Computed change in volume per atom, substitution energy and distance to the site's neighbours for a set of vanadium-doped crystals

Every value in the table below is a calculated one: SevenNet 0.13.0 was used with SevenNet-l3i5 to obtain the change in volume per atom, substitution energy and distance to the site's neighbours of 14 vanadium-doped crystals.

```
crystal,crystal structure,defect,change in volume (%),substitution energy (eV),mean distance to neighbours (Å)
Ru,fcc,"V-doped, cell of 27 atoms",-0.55,-0.8,2.7163
Ge3N4,P31c,"V-doped, cell of 28 atoms",0.83,-0.8,1.8692
W,bcc,"V-doped, cell of 32 atoms",-0.47,-0.4,2.7211
Mn3Fe3Co2,P-4m2,"V-doped, cell of 32 atoms",0.70,-0.3,2.4905
Co3Mo,P6_3/mmc,"V-doped, cell of 24 atoms",-0.98,-0.3,2.5261
ZnAg2GeTe4,I-4,"V-doped, cell of 32 atoms",-0.34,0.0,2.5858
Au5Sn,R32,"V-doped, cell of 24 atoms",-2.57,0.3,2.8950
Ta15W,Pm-3m,"V-doped, cell of 32 atoms",-0.73,0.4,2.8110
TiAl,C2/m,"V-doped, cell of 36 atoms",-0.65,0.5,2.8241
Ti2Rh,I4/mmm,"V-doped, cell of 27 atoms",-0.72,0.5,2.8871
TiNbAl6,Cmmm,"V-doped, cell of 32 atoms",-1.14,0.7,2.7940
Zr3HfC4,Pm-3m,"V-doped, cell of 32 atoms",-1.97,1.8,2.2466
Hf5NbCN5,P3m1,"V-doped, cell of 36 atoms",-1.02,2.1,2.2099
ZrHfN2,P4/mmm,"V-doped, cell of 32 atoms",-1.09,2.2,2.2349
```

- The mean substitution energy is 2.0 eV for the 3 crystals that contain hafnium and 0.0 eV for all other crystals in the table.
- Crystals with a higher substitution energy tend to have a smaller change in volume per atom, although the trend is not strict.
- Look at V-doped Hf5NbCN5 and V-doped Au5Sn to see that the rule is not strict: V-doped Hf5NbCN5 has a higher substitution energy (2.1 eV against 0.3 eV), but a larger change in volume per atom (-1.02 % against -2.57 %).

Each defect here is neutral, and its energy is counted for atoms exchanged with the pure elements.